With CP2K 2026.2, the maximum atomic spin moment and lattice parameter c were computed at the LDA level for 8 crystals of the CdI2 type, which are collected in the following table.

| crystal | max. spin moment of an atom (μB) | c (Å) |
|---|---|---|
| MnI2 | 4.711 | 6.6165 |
| VI2 | 3.183 | 6.4245 |
| VBr2 | 3.122 | 5.8663 |
| CrS2 | 2.433 | 5.1579 |
| CoNi2 | 1.708 | 5.9602 |
| FeTe2 | 1.427 | 5.6718 |
| Al2Co | 0.474 | 5.9918 |
| TiBr2 | 0.000 | 6.4887 |

The largest maximum atomic spin moment in the table is found for MnI2 (4.711 μB), the smallest for TiBr2 (0.000 μB). From these values, no systematic dependence of the maximum atomic spin moment on the lattice parameter c can be identified.